Calculated elastic constant C11 and Debye temperature for crystals that contain hydrogen

Listed here are 11 crystals that contain hydrogen together with their elastic constant C11 and Debye temperature, each obtained from a PET-MAD-S 1.6 calculation in UPET.

```json
[
  {"crystal": "MoH2", "structure": "fluorite", "C11 (GPa)": 356, "elastic Debye temperature (K)": 661.42},
  {"crystal": "LiSrH3", "structure": "cubic perovskite", "C11 (GPa)": 93, "elastic Debye temperature (K)": 584.50},
  {"crystal": "Na2HCl", "structure": "R-3m", "C11 (GPa)": 41, "elastic Debye temperature (K)": 341.42},
  {"crystal": "Ba2HF3", "structure": "R3m", "C11 (GPa)": 90, "elastic Debye temperature (K)": 296.59},
  {"crystal": "KHCl2", "structure": "I4/mcm", "C11 (GPa)": 36, "elastic Debye temperature (K)": 258.27},
  {"crystal": "BaAsH", "structure": "R3m", "C11 (GPa)": 61, "elastic Debye temperature (K)": 231.41},
  {"crystal": "SnH2", "structure": "fluorite", "C11 (GPa)": 65, "elastic Debye temperature (K)": 211.97},
  {"crystal": "Rb4HCl3", "structure": "P4/mmm", "C11 (GPa)": 27, "elastic Debye temperature (K)": 187.66},
  {"crystal": "KHBr2", "structure": "I4/mcm", "C11 (GPa)": 29, "elastic Debye temperature (K)": 178.51},
  {"crystal": "CsNaGeH6", "structure": "F-43m", "C11 (GPa)": 23, "elastic Debye temperature (K)": 165.24},
  {"crystal": "InBH4S", "structure": "F-43m", "C11 (GPa)": 60, "elastic Debye temperature (K)": 110.51}
]
```

Crystals with a higher Debye temperature tend to have a higher elastic constant C11 as well, though the trend is not strict. Not every pair follows it, however. For Na2HCl the Debye temperature is 341.42 K and for SnH2 it is 211.97 K, so Na2HCl has the higher Debye temperature, but its elastic constant C11 of 41 GPa is lower than the 65 GPa found for SnH2. The same pattern is broken again by Rb4HCl3 and InBH4S. Here Rb4HCl3 shows the higher Debye temperature (187.66 K, while InBH4S has 110.51 K), and still the elastic constant C11 of Rb4HCl3, 27 GPa, is lower than the 60 GPa of InBH4S. At 661.42 K, the Debye temperature of MoH2 is the highest listed, whereas that of InBH4S, at 110.51 K, is the lowest.